Table of band gap, electron affinity and ionisation energy for films with (110) faces

The band gap, electron affinity and ionisation energy shown here for 20 films with (110) faces come from HSE06@PBE calculations run in GPAW. Structures used here come from an earlier relaxation with PBE.

```
crystal         crystal structure                     film  band gap (eV)  electron affinity (eV)  ionisation energy (eV)
SiO2(110)                     I-4                    6.3 Å           5.26                   4.274                    9.54
CdF2(110)                fluorite                    7.7 Å           4.86                   4.333                    9.19
SnO2(110)                   I-42d                    6.2 Å           3.16                   5.854                    9.01
Na2BrF(110)                P4/mmm                    5.6 Å           6.17                   1.926                    8.10
CsRbPtCl6(110)              F-43m                   14.7 Å           3.31                   4.603                    7.91
LiBO2(110)                  I-42d                    7.4 Å           7.05                   0.835                    7.88
BN(110)               zinc blende                   10.3 Å           3.96                   3.600                    7.56
BaSrCl2F2(110)               Imma                    6.5 Å           6.28                   1.252                    7.53
NaCl(110)               rock salt                    8.0 Å           5.59                   1.803                    7.39
ZnS(110)              zinc blende                    7.7 Å           3.52                   3.411                    6.93
GeSe2(110)                  I-42d                    8.6 Å           2.42                   4.357                    6.78
In2Se3(110)                  Imm2                    7.7 Å           2.30                   4.343                    6.65
SnSeS(110)                   Imma                    8.1 Å           1.42                   5.006                    6.42
LiI(110)                rock salt                    6.4 Å           4.08                   2.095                    6.17
Cd5Te3S2(110)                   –   12 Å, S at the surface           1.40                   4.443                    5.85
Cd3TeSe2(110)                   –  13 Å, Te at the surface           1.54                   4.201                    5.74
AgInTe2(110)                I-42d                    9.3 Å           1.65                   4.016                    5.66
ZnTe(110)             zinc blende                   15.3 Å           2.27                   3.387                    5.66
SiC(110)              zinc blende         20.1 Å, H-capped           2.47                   3.173                    5.64
Pb2SeS(110)                  P4mm                   18.4 Å           1.43                   3.384                    4.81
```

Of all entries, SiO2(110) has the highest ionisation energy, at 9.54 eV, and Pb2SeS(110) the lowest, at 4.81 eV. The table shows a tendency for a higher ionisation energy to go along with a larger band gap. One exception is SnO2(110): its ionisation energy is higher than that of NaCl(110) (9.01 eV against 7.39 eV), yet its band gap is smaller (3.16 eV against 5.59 eV). The comparison of SnSeS(110) with SiC(110) gives one more exception. Here SnSeS(110) shows the higher ionisation energy, 6.42 eV against 5.64 eV, whereas its band gap of 1.42 eV is smaller than the value of 2.47 eV for SiC(110).